For 10 crystals that contain gallium, the volume per atom and band gap were calculated with rSCAN using GPAW 26.7.0, and the results are given in the table.

\begin{tabular}{lrr}
\hline
crystal & volume per atom (Å³) & band gap (eV) \\
\hline
AlGa2Co2 (P-3m1) & 13.4 & 0.00 \\
Ga3AlN4 (P-43m) & 11.4 & 2.82 \\
GaB5As6 (Pmm2) & 15.0 & 0.56 \\
Nb3Ga (Pm-3n) & 17.1 & 0.00 \\
Nb6AlGa (Pm-3) & 17.2 & 0.00 \\
Al5GaAs6 (Pmm2) & 22.9 & 1.77 \\
GaAlP2 (P-4m2) & 20.5 & 1.90 \\
GaSbAs2 (R3m) & 29.9 & 0.00 \\
Ta3Ga2 (P4/mbm) & 16.5 & 0.00 \\
V3Ga (Pm-3n) & 13.5 & 0.00 \\
\hline
\end{tabular}

No clear relation between volume per atom and band gap is apparent in this table. Averaged over the 3 crystals that contain arsenic, the volume per atom is 22.6 Å³. For the other crystals, the average is 15.7 Å³.